Basal-plane lattice thermal conductivity at 300 K, Young's modulus, elastic constant C12 and formation energy of crystals of space group R3m

For each of 8 crystals of space group R3m, we calculated the basal-plane lattice thermal conductivity at 300 K, Young's modulus, elastic constant C12 and formation energy with PBEsol, using the unnamed plane-wave code.

<table>
<tr><th>crystal</th><th>basal-plane lattice thermal conductivity at 300 K (W/(m K))</th><th>Young's modulus (GPa)</th><th>C12 (GPa)</th><th>formation energy (eV/atom)</th></tr>
<tr><td>Al7Sb2As2P3</td><td>24</td><td>95.55</td><td>44.17</td><td>−0.352</td></tr>
<tr><td>Cd5Te2Se2S</td><td>4</td><td>39.78</td><td>37.51</td><td>−0.480</td></tr>
<tr><td>GaIn6As7</td><td>15</td><td>70.80</td><td>38.61</td><td>−0.199</td></tr>
<tr><td>Ga2In5Sb7</td><td>9</td><td>57.14</td><td>29.85</td><td>−0.072</td></tr>
<tr><td>Ga3In2Sb5</td><td>10</td><td>63.18</td><td>30.93</td><td>−0.082</td></tr>
<tr><td>AlIn4As5</td><td>18</td><td>72.70</td><td>39.71</td><td>−0.225</td></tr>
<tr><td>B7Sb2As2P3</td><td>202</td><td>278.54</td><td>55.75</td><td>0.014</td></tr>
<tr><td>Al5Sb4As</td><td>29</td><td>76.92</td><td>35.54</td><td>−0.162</td></tr>
</table>

Crystals with a higher elastic constant C12 tend to have a higher Young's modulus as well, though not without exceptions. Compare Cd5Te2Se2S and Ga3In2Sb5. The elastic constant C12 of Cd5Te2Se2S (37.51 GPa) is higher than that of Ga3In2Sb5 (30.93 GPa), but the Young's modulus of Cd5Te2Se2S (39.78 GPa) is lower than that of Ga3In2Sb5 (63.18 GPa). Among the crystals that contain arsenic, 5 in number, the mean elastic constant C12 is 42.76 GPa, against 32.76 GPa among the others. At the two ends of the elastic constant C12 range stand B7Sb2As2P3, at the top with 55.75 GPa, and Ga2In5Sb7, at the bottom with 29.85 GPa.